Values of mean nearest-neighbour distance, minimum optical phonon frequency and maximum zone-centre phonon frequency without LO shift calculated for crystals of space group R3m

The mean nearest-neighbour distance, minimum optical phonon frequency and maximum zone-centre phonon frequency without LO shift reported here for 12 crystals of space group R3m are calculated values. They were obtained with MACE, using MACE-MPA-0.

| crystal | mean nearest-neighbour distance (Å) | min. optical phonon at Γ (cm⁻¹) | max. phonon at Γ, no LO shift (cm⁻¹) |
|---|---|---|---|
| KLiNb2O6 | 2.00 | −34 | 865.87 |
| SrCu3AuSb2 | 2.76 | 31 | 167.10 |
| Ni2Cu3AgSn2 | 2.60 | 33 | 192.74 |
| ZnCdSe2 | 2.54 | 39 | 193.66 |
| CoNi3Cu4 | 2.50 | 47 | 264.09 |
| Ga5AsP4 | 2.39 | 51 | 360.00 |
| AlGa4P5 | 2.38 | 55 | 427.06 |
| Li4MgRh2Pb | 2.72 | 58 | 369.22 |
| BaHfN2 | 2.16 | 61 | 678.25 |
| ZnAlPSe | 2.39 | 77 | 411.02 |
| RbLiTaNbO6 | 2.01 | 78 | 870.18 |
| LiBS2 | 1.98 | 108 | 772.88 |

Where the mean nearest-neighbour distance is larger, the maximum zone-centre phonon frequency without LO shift is mostly lower. Counter to this tendency, the maximum zone-centre phonon frequency without LO shift of Li4MgRh2Pb (369.22 cm⁻¹) is higher than that of ZnCdSe2 (193.66 cm⁻¹), even though the mean nearest-neighbour distance of Li4MgRh2Pb is larger (2.72 Å vs 2.54 Å). The mean nearest-neighbour distance ranges from 1.98 Å for LiBS2 to 2.76 Å for SrCu3AuSb2. By convention, imaginary phonon frequencies are reported as negative values in the table. Any such value indicates that the structure is unstable in the form considered. No conclusion about the synthesis of all of these crystals can be drawn from calculations of this type, and some of them have been described only on paper.